**Electron affinity, minimum direct gap, surface energy relative to the bulk and H2 and ionisation energy of films with (110) faces**

For 6 films with (110) faces, we calculated the electron affinity, minimum direct gap, surface energy relative to the bulk and H2 and ionisation energy with LDA, using CP2K. The results are collected in the table below.

```
crystal       crystal structure              film  electron affinity (eV)  minimum direct gap (eV)  surface energy against bulk and H2 (J/m²)  ionisation energy (eV)
Si(110)                 diamond  17.4 Å, H-capped                    3.81                     0.78                                     -0.007                    4.59
Ge(110)                    Ia-3   4.9 Å, H-capped                    2.99                     1.67                                      0.055                    4.55
SiGe(110)           zinc blende   9.8 Å, H-capped                    3.26                     1.05                                      0.061                    4.31
SiGe2Sn(110)              I-42d   6.3 Å, H-capped                    3.07                     1.48                                      0.162                    4.52
GeSn(110)           zinc blende   4.3 Å, H-capped                    3.02                     2.01                                      0.242                    4.77
Sn(110)                 diamond   4.7 Å, H-capped                    3.43                     1.83                                      0.321                    4.96
```

As a rule, the minimum direct gap tends to be larger where the surface energy relative to the bulk and H2 is higher. Compare SiGe(110) and Ge(110): SiGe(110) has a higher surface energy relative to the bulk and H2, 0.061 J/m² against 0.055 J/m², and still its minimum direct gap of 1.05 eV is smaller than the 1.67 eV of Ge(110). Averaged over the 3 crystals that contain tin, the surface energy relative to the bulk and H2 is 0.242 J/m². For the rest it is 0.036 J/m². At the top of the range in surface energy relative to the bulk and H2 sits Sn(110) with 0.321 J/m², and at the bottom Si(110) with -0.007 J/m².